Calculated volume per atom and density: crystals of space group I4/mmm that contain chlorine

Below are volume per atom and density for 14 crystals of space group I4/mmm that contain chlorine. The values were computed with PBE, using VASP 6.6.1. The mean atomic mass is not a calculated result. It follows from the formula.

| crystal | volume per atom (Å³) | density (g/cm³) | mean atomic mass (u) |
|---|---|---|---|
| Fe3Cl | 13.72 | 6.14 | 50.7 |
| AgCl | 22.04 | 5.40 | 71.7 |
| Ga3Cl | 23.01 | 4.41 | 61.2 |
| Cs2PbI2Cl2 | 46.25 | 4.09 | 114.0 |
| SiSb2Cl2 | 31.13 | 3.65 | 68.5 |
| Ga2Cl | 28.80 | 3.36 | 58.3 |
| ZnIn2Cl4 | 32.37 | 3.20 | 62.4 |
| Sr2Cl | 37.78 | 3.09 | 70.2 |
| GeCl3 | 24.69 | 3.01 | 44.7 |
| PdCl4 | 27.94 | 2.95 | 49.6 |
| AlClF2 | 18.00 | 2.32 | 25.1 |
| Mg2Cl | 22.21 | 2.10 | 28.0 |
| Na2GaCl3 | 31.27 | 1.97 | 37.0 |
| Mg3Cl | 23.96 | 1.88 | 27.1 |

Of the crystals listed, Fe3Cl has the highest density and Mg3Cl the lowest. Mean atomic mass and density tend to rise together: where mean atomic mass is higher, density is mostly higher.

Compare Sr2Cl and Fe3Cl: mean atomic mass 70.2 u against 50.7 u, density 3.09 g/cm³ against 6.14 g/cm³. Here the higher mean atomic mass comes with a density that is lower. Although the atoms of Sr2Cl are heavier on average, it is the less dense of the two. The reason is its larger volume per atom: 37.78 Å³, compared with 13.72 Å³ for Fe3Cl.